This table presents the degree of spin polarisation near the Fermi level, density of states near the Fermi level and maximum atomic spin moment of 6 crystals that contain samarium. The values were computed with PBEsol using PySCF. Mean atomic masses are fixed by the chemical formula and therefore require no calculation.

| crystal | mean atomic mass (u) | degree of spin polarisation (%) | DOS within 0.2 eV of the Fermi level (states/eV per atom) | max. spin moment of an atom (μB) |
|---|---|---|---|---|
| SmH2 (fluorite) | 50.79 | 96.6 | 1.4 | 6.0 |
| SmBi (rock salt) | 179.67 | 49.2 | 1.6 | 5.7 |
| SmTi2AlN (P4/mmm) | 57.42 | 56.4 | 1.7 | 5.8 |
| SmB5C (P4mm) | 30.92 | 93.8 | 1.7 | 6.0 |
| SmBiTe (P4/nmm) | 162.31 | 73.9 | 2.4 | 5.8 |
| SmCd (CsCl type) | 131.38 | 82.2 | 3.5 | 5.9 |

A higher degree of spin polarisation near the Fermi level is usually accompanied by a larger maximum atomic spin moment in this table.